# The maximum shift of a host atom, defect formation energy and outward shift of the neighbours of point defects in crystals that contain zirconium from calculations

In this section we compare 7 point defects in crystals that contain zirconium. With PET-OMat-S in UPET, we calculate their maximum shift of a host atom, defect formation energy and outward shift of the neighbours, which the table lists.

| crystal | crystal structure | defect | max. shift of a host atom (Å) | defect formation energy (eV) | mean outward shift of neighbours (Å) |
|---|---|---|---|---|---|
| ZrPd3 | Cu3Au type | Pd-on-Zr antisite, cell of 32 atoms | 0.00 | -1.1 | 0.0 |
| ZrV | CsCl type | Zr vacancy, cell of 31 atoms | 0.03 | 2.6 | 0.0 |
| ZrSi | Cmcm | Zr vacancy, cell of 23 atoms | 0.07 | 1.8 | 0.0 |
| ZrTi2N3 | I4/mmm | Ti vacancy, cell of 29 atoms | 0.15 | 2.8 | 0.1 |
| ZrTi3Si4 | Cmc2_1 | Zr vacancy, cell of 31 atoms | 0.19 | 3.3 | -0.1 |
| ZrSiO4 | I4_1/amd | Si-on-Zr antisite, cell of 36 atoms | 0.36 | 6.6 | 0.0 |
| ZrSeS | – | Zr vacancy (next to 2 S and 4 Se), sheet, cell of 35 atoms | 0.81 | 6.2 | -0.3 |

The Si-on-Zr antisite in ZrSiO4 has the highest defect formation energy in the table (6.6 eV), and the Pd-on-Zr antisite in ZrPd3 has the lowest defect formation energy (-1.1 eV). The maximum shift of a host atom and the defect formation energy mostly rise together: a larger maximum shift of a host atom usually comes with a higher defect formation energy. The trend breaks for the Zr vacancy in ZrSi and the Zr vacancy in ZrV. Although the maximum shift of a host atom of the Zr vacancy in ZrSi is larger (0.07 Å, compared with 0.03 Å for the Zr vacancy in ZrV), the defect formation energy of the Zr vacancy in ZrSi is lower (1.8 eV, compared with 2.6 eV).